Ionisation energy, electron affinity and energy above the bulk across sheets that contain tungsten

Values for ionisation energy, electron affinity and energy above the bulk of 10 sheets that contain tungsten come from rev-vdW-DF2 calculations run in CP2K 2026.2.

```
crystal,form,ionisation energy (eV),electron affinity (eV),energy above the bulk (J/m²)
WTe2,4 layers,4.67,3.776,0.38
WMoTe4,3 layers,4.83,3.926,0.38
WTeSe,single layer,4.87,3.557,0.38
WMoTe3S,single layer,4.90,3.902,0.34
WMoSe3S,2 layers,4.91,3.761,0.40
WSe2,3 layers,5.07,3.887,0.38
WSeS,3 layers,5.15,3.991,0.39
WMoS4,2 layers,5.40,4.184,0.49
W2SeS3,single layer,5.52,3.673,0.43
W2MoSe2S4,single layer,5.70,3.999,0.39
```

The highest energy above the bulk belongs to WMoS4 (0.49 J/m²) and the lowest to WMoTe3S (0.34 J/m²). A higher ionisation energy usually goes with a higher energy above the bulk. An exception: WMoTe3S has a higher ionisation energy than WTe2 (4.90 eV, 4.67 eV), and still its energy above the bulk is lower (0.34 J/m², 0.38 J/m²). A further case is W2MoSe2S4, whose ionisation energy of 5.70 eV is higher than the 5.40 eV of WMoS4, even though its energy above the bulk of 0.39 J/m² is lower than the 0.49 J/m² of WMoS4. The energy above the bulk averages 0.37 J/m² over the 4 crystals that contain tellurium and 0.41 J/m² over the rest.